Computed mean nearest-neighbour distances for a set of crystals of space group Cm that contain germanium

Below we give the mean nearest-neighbour distances for 11 crystals of space group Cm that contain germanium, as calculated with GFN1-xTB in tblite 0.8.0. The mean atomic mass does not come from the calculations but follows directly from the formula.

| crystal | mean nearest-neighbour distance (Å) | mean atomic mass (u) |
|---|---|---|
| Si5GeC4 | 1.898 | 26 |
| Ge5C7 | 1.760 | 37 |
| Si2Ge | 2.439 | 43 |
| Si7Ge3Sn2 | 2.440 | 54 |
| Si3Ge7 | 2.467 | 59 |
| Si4Ge5Sn | 2.461 | 59 |
| Si2Ge3Sn | 2.468 | 65 |
| Si6GeSn5 | 2.461 | 70 |
| Si2Ge3Sn3 | 2.491 | 79 |
| Si2Ge5Sn5 | 2.508 | 84 |
| Ge5Sn7 | 2.578 | 100 |

Ge5Sn7 has the largest mean nearest-neighbour distance in the table (2.578 Å), and Ge5C7 has the smallest mean nearest-neighbour distance (1.760 Å). The mean atomic mass and the mean nearest-neighbour distance follow a common trend: where the mean atomic mass is higher, the mean nearest-neighbour distance is usually larger too. Compared with Si3Ge7, Si6GeSn5 has a higher mean atomic mass (70 u against 59 u), yet a smaller mean nearest-neighbour distance (2.461 Å against 2.467 Å), contrary to the trend.